The minimum direct gap, mean nearest-neighbour distance, surface energy and ionisation energy of 6 films that contain fluorine follow. They were calculated with SIESTA, using AM05.

```
crystal,crystal structure,film,minimum direct gap (eV),mean nearest-neighbour distance (Å),surface energy (J/m²),ionisation energy (eV)
MgF2(110),rutile,16.4 Å,5.767,1.99,0.7,8.5
ZrNF(110),half-Heusler,7.3 Å,3.349,2.09,0.8,5.1
Li2ClF(110),P4/mmm,16.5 Å,6.433,2.13,-0.2,7.2
SrZnNF(100),P4/nmm,5.5 Å,1.016,2.17,1.0,3.2
PbF2(001),Pnma,11.7 Å,4.610,2.42,0.2,6.3
BaIF(100),P4/nmm,9.2 Å,4.328,2.89,0.3,5.0
```

The minimum direct gap ranges from 1.016 eV for SrZnNF(100) to 6.433 eV for Li2ClF(110). The ionisation energy and the minimum direct gap tend to rise together. A higher ionisation energy usually comes with a larger minimum direct gap. Not every pair fits. For MgF2(110) the ionisation energy is 8.5 eV and the minimum direct gap is 5.767 eV. For Li2ClF(110) they are 7.2 eV and 6.433 eV. The minimum direct gap of MgF2(110) is smaller, although its ionisation energy is higher.